### Net spin moment per atom and formation energy of crystals that contain tungsten

The net spin moment per atom and formation energy below are computed values. We got them with PBE in VASP 6.6.1, for 9 crystals that contain tungsten. The mean atomic mass isn't a calculated result. It follows straight from the formula. We cannot tell from these calculations whether each crystal can actually be made. Some exist only on paper.

<table>
<tr><th>crystal</th><th>net moment per atom (μB)</th><th>formation energy (eV/atom)</th><th>mean atomic mass (u)</th></tr>
<tr><td>Fe20W3C6 (Fm-3m)</td><td>1.0</td><td>0.033</td><td>60.0</td></tr>
<tr><td>Mn11W6C5 (C2/m)</td><td>0.1</td><td>-0.072</td><td>80.3</td></tr>
<tr><td>TaFe4W (P-3m1)</td><td>0.5</td><td>-0.118</td><td>98.0</td></tr>
<tr><td>FeOsWB2 (Pnnm)</td><td>0.0</td><td>-0.281</td><td>90.3</td></tr>
<tr><td>Co3W2Si (P6_3/mmc)</td><td>0.0</td><td>-0.289</td><td>95.4</td></tr>
<tr><td>ZrCo2WO8 (Amm2)</td><td>0.7</td><td>-1.702</td><td>43.4</td></tr>
<tr><td>VWO5 (Amm2)</td><td>0.1</td><td>-2.163</td><td>45.0</td></tr>
<tr><td>Nb2WMoO8 (C2/m)</td><td>0.1</td><td>-2.200</td><td>49.5</td></tr>
<tr><td>NbV2WO8 (Pmmm)</td><td>0.3</td><td>-2.281</td><td>42.2</td></tr>
</table>

Now compare the formation energy with the mean atomic mass. A higher formation energy mostly comes with a higher mean atomic mass. Here's an exception. The formation energy of Fe20W3C6, 0.033 eV/atom, is higher than the -0.289 eV/atom of Co3W2Si. Even so, the mean atomic mass of Fe20W3C6 is lower: 60.0 u, where Co3W2Si has 95.4 u. Put ZrCo2WO8 and Nb2WMoO8 side by side as well. Formation energy: -1.702 eV/atom for ZrCo2WO8, -2.200 eV/atom for Nb2WMoO8. So ZrCo2WO8 is the one with the higher formation energy. Mean atomic mass: 43.4 u for ZrCo2WO8, 49.5 u for Nb2WMoO8. Here the mean atomic mass of ZrCo2WO8 is the lower one. The formation energy runs from -2.281 eV/atom for NbV2WO8 up to 0.033 eV/atom for Fe20W3C6.